## Computed formation energy and minimum direct gap of crystals that contain mercury

This table gives computed formation energy and minimum direct gap for 19 crystals that contain mercury. The calculations used PBEsol as implemented in SIESTA 5.4.2. The mean atomic mass column requires no calculation. The formula alone determines it.

```
crystal       structure  mean atomic mass (u)  formation energy (eV/atom)  minimum direct gap (eV)
Cd2HgTe2Se         Imm2                   127                     -0.3131                    0.148
ZnHg2S3            P3m1                    94                     -0.5488                    0.216
Zn2CdHg2Te5        Imm2                   128                     -0.2238                    0.279
Zn4Hg2Te4SeS         C2                   107                     -0.3021                    0.335
Zn3Hg3Se2S4        P3m1                    90                     -0.4385                    0.375
Zn2HgTe2Se         Imm2                   111                     -0.2577                    0.386
Zn2HgS3            P3m1                    71                     -0.5630                    0.509
Zn2CdHgTe4           Cm                   119                     -0.2479                    0.528
HgPb2S3            P3m1                   119                     -0.3222                    0.661
Cd4HgS5             R3m                    81                     -0.5604                    0.725
Zn4HgSeS4           R3m                    67                     -0.6400                    1.004
Ag6HgCl8          Fm-3m                    75                     -0.5801                    1.009
MgZn2HgS4          P3m1                    60                     -0.8225                    1.123
Mg4Hg2Te4SeS         C2                    93                     -0.6846                    1.127
MgZn2Hg2S5         Imm2                    72                     -0.7348                    1.149
Zn2Hg2PbS5         Imm2                    90                     -0.5042                    1.513
Li4Hg2SiGeO8         Pm                    41                     -1.8636                    2.026
BaMg2Hg3O6         C2/m                    74                     -1.5749                    2.111
RbKHg2F6         P4/mmm                    64                     -2.1404                    2.734
```

At 2.734 eV, RbKHg2F6 shows the largest minimum direct gap of the set. Cd2HgTe2Se shows the smallest, with 0.148 eV. In most cases, the crystals with a larger minimum direct gap have a lower formation energy. An exception appears for Zn2CdHgTe4 and ZnHg2S3. Their minimum direct gaps are 0.528 eV and 0.216 eV, so the minimum direct gap of Zn2CdHgTe4 is larger. Their formation energies are -0.2479 eV/atom and -0.5488 eV/atom, so the formation energy of Zn2CdHgTe4 is higher. For the 6 crystals that contain tellurium, the minimum direct gap averages 0.467 eV. For the others, it averages 1.166 eV.